Computed mean nearest-neighbour distance and band gap of crystals of space group I4/mmm that contain oxygen

The table lists the mean nearest-neighbour distance and band gap of 13 crystals of space group I4/mmm that contain oxygen, calculated with PBEsol in the unnamed plane-wave code. The mean atomic mass follows from the formula alone and does not depend on the calculations.

```
crystal        mean nearest-neighbour distance (Å)  band gap (eV)  mean atomic mass (u)
La2YO2                                      2.6780           0.00                  79.7
Gd2SbO2                                     2.4856           0.00                  93.7
Sr5CaNb2O8                                  2.4037           0.00                  49.5
Zn3Sn2As2O2                                 2.3782           0.00                  68.4
Ba2MoO4                                     2.2037           0.00                  62.1
Ba2SrTi4PbO12                               2.1231           1.87                  47.6
MgZn4O5                                     2.1205           1.24                  36.6
Gd2CuO4                                     2.1156           0.00                  63.1
BaSrNbAlO6                                  2.1037           0.48                  44.1
Ca2GeO4                                     1.9792           3.25                  31.0
CsO2                                        1.8522           0.00                  55.0
CrRe2MoO12                                  1.8333           0.00                  44.5
V2O5                                        1.7741           0.00                  26.0
```

The mean nearest-neighbour distance mostly increases together with the mean atomic mass. The trend does not hold for CsO2 and MgZn4O5. Although the mean atomic mass of CsO2 is higher (55.0 u compared with 36.6 u), its mean nearest-neighbour distance is smaller, at 1.8522 Å against 2.1205 Å. Gd2CuO4 and Sr5CaNb2O8 likewise do not follow the tendency. The mean atomic mass is higher for Gd2CuO4 (63.1 u) than for Sr5CaNb2O8 (49.5 u), whereas the mean nearest-neighbour distance is smaller for Gd2CuO4 (2.1156 Å) than for Sr5CaNb2O8 (2.4037 Å). Of the crystals in the table, La2YO2 has the largest mean nearest-neighbour distance (2.6780 Å) and V2O5 the smallest mean nearest-neighbour distance (1.7741 Å).